Calculations with LDA in CP2K 2026.2 yield the minimum optical phonon frequency, maximum zone-centre phonon frequency without LO shift and density of the 12 crystals of four elements in the table.

\begin{tabular}{lrrrr}
\hline
crystal & structure & min. optical phonon at Γ (cm⁻¹) & max. phonon at Γ, no LO shift (cm⁻¹) & density (g/cm³) \\
\hline
Ge2Sn2TeSe3 & P4/mmm & -108.10 & 146.9 & 6.30 \\
Tl2Ge2Br3Cl3 & P-4m2 & -86.76 & 225.6 & 5.35 \\
In4TeSe2S & P3m1 & 17.98 & 252.2 & 5.59 \\
AlGaInSb3 & P3m1 & 34.34 & 320.7 & 5.33 \\
In2GeTe3S & R3m & 34.55 & 209.2 & 6.45 \\
GeBi2Te3S & R3m & 38.30 & 209.7 & 7.48 \\
AlGa2Sb2As & P3m1 & 42.61 & 361.2 & 5.14 \\
GaInSbP & P3m1 & 43.36 & 337.9 & 5.33 \\
Al2GaInN4 & P-4m2 & 119.66 & 775.2 & 5.28 \\
AlB2AsP2 & I-4m2 & 149.44 & 707.1 & 3.51 \\
AlGaB2P4 & P-42m & 151.64 & 684.5 & 3.29 \\
ZrTiCo2P2 & P-4m2 & 173.96 & 401.6 & 6.44 \\
\hline
\end{tabular}

Where the maximum zone-centre phonon frequency without LO shift is higher, the density is mostly lower. An exception is ZrTiCo2P2: its maximum zone-centre phonon frequency without LO shift is higher than that of Tl2Ge2Br3Cl3 (401.6 cm⁻¹ against 225.6 cm⁻¹), yet its density is higher (6.44 g/cm³ against 5.35 g/cm³). Volumes from LDA are usually slightly smaller than measured ones, which makes the densities slightly too high. In the table below, negative frequencies denote imaginary modes, which show that the structure is not stable in this form.